For 10 crystals that contain tin, the density and volume per atom were calculated with PBEsol, using SIESTA. The values are collected below. Unlike the other columns, the mean atomic mass comes from the formula, not from the calculations. Not all of these crystals are necessarily possible to make. The calculations do not settle that, and some exist only on paper.

<table>
<tr><th>crystal</th><th>structure</th><th>mean atomic mass (u)</th><th>density (g/cm³)</th><th>volume per atom (Å³)</th></tr>
<tr><td>GaCu6Sn</td><td>Pmm2</td><td>71.21</td><td>9.07</td><td>13.0</td></tr>
<tr><td>ZrSn2Pb3O9</td><td>Cmmm</td><td>72.95</td><td>8.63</td><td>14.0</td></tr>
<tr><td>Li4InAu2Sn</td><td>R3m</td><td>81.90</td><td>8.04</td><td>16.9</td></tr>
<tr><td>InAg9Sn2</td><td>P2</td><td>110.26</td><td>9.94</td><td>18.4</td></tr>
<tr><td>CuSn</td><td>P4/nmm</td><td>91.13</td><td>8.11</td><td>18.7</td></tr>
<tr><td>Si3Ge4Sn2C</td><td>R3m</td><td>62.42</td><td>4.67</td><td>22.2</td></tr>
<tr><td>Si5Sn</td><td>P3m1</td><td>43.19</td><td>3.18</td><td>22.5</td></tr>
<tr><td>Si7Ge3Sn4</td><td>R3m</td><td>63.52</td><td>4.26</td><td>24.7</td></tr>
<tr><td>Na2Mg5Sn3</td><td>I4/mmm</td><td>52.36</td><td>3.40</td><td>25.6</td></tr>
<tr><td>LaSn3</td><td>Cu3Au type</td><td>123.76</td><td>7.60</td><td>27.0</td></tr>
</table>

As a tendency, the crystals with the larger volumes per atom are those with the lower densities, with some exceptions. LaSn3 and Si5Sn go the other way. Although the volume per atom of LaSn3 is larger (27.0 Å³ versus 22.5 Å³), its density of 7.60 g/cm³ is higher than the 3.18 g/cm³ found for Si5Sn. Although LaSn3 has more volume per atom than Si5Sn, it is the denser crystal. Its atoms weigh 123.76 u on average, while those of Si5Sn weigh 43.19 u. With density equal to mean atomic mass divided by volume per atom, that accounts for the result. A further case is InAg9Sn2 compared with ZrSn2Pb3O9. Although InAg9Sn2 has the larger volume per atom of the two, at 18.4 Å³ against 14.0 Å³, it shows the higher density, 9.94 g/cm³ against 8.63 g/cm³. Why is InAg9Sn2 denser than ZrSn2Pb3O9 when each of its atoms takes up more room? Its mean atomic mass is 110.26 u, compared with 72.95 u for ZrSn2Pb3O9. Since density is mean atomic mass over volume per atom, this difference in mass decides the matter. Taking only the 3 crystals that contain silicon, the mean density comes to 4.04 g/cm³, against 7.83 g/cm³ for the remaining ones.